The table holds calculated volume per atom and density. It covers 21 crystals that contain sulfur. The method is SevenNet-l3i5, and the program is SevenNet. Mean atomic masses were not calculated by the method. They are taken from the formula.

| crystal | structure | mean atomic mass (u) | volume per atom (Å³) | density (g/cm³) |
|---|---|---|---|---|
| CaSO4 | F-43m | 22.7 | 25.69 | 1.5 |
| SiS2 | P6_222 | 30.7 | 27.60 | 1.8 |
| Mg5Te2S3 | I-4m2 | 47.3 | 27.21 | 2.9 |
| Rb2MnS2 | Ibam | 58.0 | 30.42 | 3.2 |
| Sc2GaInS6 | R3 | 46.7 | 21.17 | 3.7 |
| MgCd2S3 | Imm2 | 57.6 | 25.09 | 3.8 |
| Ba2S3 | I4_1md | 74.2 | 29.95 | 4.1 |
| NbS2 | rutile | 52.3 | 20.55 | 4.2 |
| MgCdS2 | R-3m | 50.2 | 19.49 | 4.3 |
| Zn2SeS | Cm | 60.4 | 21.98 | 4.6 |
| Zr2SN2 | Immm | 48.5 | 17.50 | 4.6 |
| Zn3CdS2O2 | Amm2 | 50.6 | 17.94 | 4.7 |
| La2TiNiS6 | Fm-3m | 57.7 | 20.31 | 4.7 |
| Cu4SO | P-43m | 50.4 | 16.22 | 5.2 |
| CdSnS2 | R-3m | 73.8 | 22.90 | 5.4 |
| ZrIn2S2N2 | P-6m2 | 59.0 | 18.05 | 5.4 |
| ZrHf3S8 | P-42m | 73.6 | 20.81 | 5.9 |
| Ge2Bi2Te4S | Cm | 122.9 | 33.55 | 6.1 |
| Ni2SeS | P-6m2 | 57.1 | 14.35 | 6.6 |
| CdHg2SnS4 | P4/mmm | 95.1 | 22.24 | 7.1 |
| Rh3Sn2S2 | R-3m | 87.2 | 18.22 | 7.9 |

The densities mostly follow the mean atomic masses. A crystal with a higher mean atomic mass usually has a higher density. Compare Ba2S3 with Ni2SeS. The mean atomic mass of Ba2S3, 74.2 u, is higher than the 57.1 u of Ni2SeS. The density of Ba2S3, 4.1 g/cm³, is lower than the 6.6 g/cm³ of Ni2SeS. This goes against the tendency. The larger volume per atom of Ba2S3 accounts for its lower density. That volume is 29.95 Å³. The value for Ni2SeS is 14.35 Å³. This more than offsets the heavier atoms of Ba2S3. Rb2MnS2 and Ni2SeS share almost the same mean atomic mass: 58.0 u against 57.1 u. Their density differs clearly: 3.2 g/cm³ against 6.6 g/cm³.